Take 8 point defects in crystals that contain titanium. Their change in volume per atom, substitution energy and distance to the site's neighbours, as listed below, were obtained from MACE-MPA-0 calculations in MACE.

| crystal | crystal structure | defect | change in volume (%) | substitution energy (eV) | mean distance to neighbours (Å) |
|---|---|---|---|---|---|
| TiO2 | P4_2/mnm | N-doped, cell of 24 atoms | 1.3 | 4.197 | 1.963 |
| TiW | Cmmm | Sc-doped, cell of 32 atoms | 0.8 | 0.937 | 2.807 |
| ZrTiN2 | P4/mmm | Mn-doped, cell of 32 atoms | 0.3 | 2.828 | 2.283 |
| Ti3GeC2 | P6_3/mmc | As-doped, cell of 48 atoms | -0.1 | -0.283 | 2.923 |
| TiSi2 | Fddd | W-doped, cell of 36 atoms | -0.4 | 0.483 | 2.670 |
| Ca3TiBi2C | P-6m2 | S-doped, cell of 28 atoms | -0.4 | -1.409 | 3.502 |
| TiAl4Cu | P4/nmm | Ta-doped, cell of 24 atoms | -0.7 | 0.321 | 2.778 |
| Ti4SN4O | Cm | Si-doped, cell of 30 atoms | -10.9 | 0.842 | 2.238 |

The distance to the site's neighbours and the substitution energy tend to go opposite ways. A larger distance to the site's neighbours usually comes with a lower substitution energy. There can be exceptions. Not every pair follows this. For Sc-doped TiW, the distance to the site's neighbours is 2.807 Å, above the 2.670 Å of W-doped TiSi2. But the substitution energy of Sc-doped TiW is 0.937 eV, which is higher than the 0.483 eV of W-doped TiSi2. S-doped Ca3TiBi2C has the largest distance to the site's neighbours here, 3.502 Å. N-doped TiO2 has the smallest, 1.963 Å.

Each defect is neutral. The energy is for atoms swapped with the pure elements.